# Films that contain indium: mean nearest-neighbour distance and surface energy

The mean nearest-neighbour distance and surface energy listed here for 6 films that contain indium are calculated values. We obtained them with CHGNet 0.3.0+D3(BJ) in the chgnet package.

| crystal | crystal structure | film | mean nearest-neighbour distance (Å) | surface energy (J/m²) |
|---|---|---|---|---|
| InP(11-20) | wurtzite | 8.3 Å | 2.507 | 0.39 |
| YSc2InN4(100) | I-4m2 | 11.6 Å | 2.222 | 0.90 |
| Sc2InN3(100) | C2/m | 9.6 Å | 2.147 | 1.50 |
| ScInO3(100) | C2/m | 5.8 Å | 2.109 | 0.95 |
| In2O3(0001) | R-3c | 7.4 Å | 2.087 | 1.05 |
| AlGa4InN6(010) | Cm | 4.9 Å | 1.896 | 1.38 |

The mean nearest-neighbour distance ranges from 1.896 Å for AlGa4InN6(010) to 2.507 Å for InP(11-20). The surface energy and the mean nearest-neighbour distance mostly move in opposite directions: a higher surface energy usually comes with a smaller mean nearest-neighbour distance. Compare Sc2InN3(100) with In2O3(0001). Although Sc2InN3(100) has the higher surface energy (1.50 J/m², against 1.05 J/m²), its mean nearest-neighbour distance of 2.147 Å is larger than the 2.087 Å of In2O3(0001).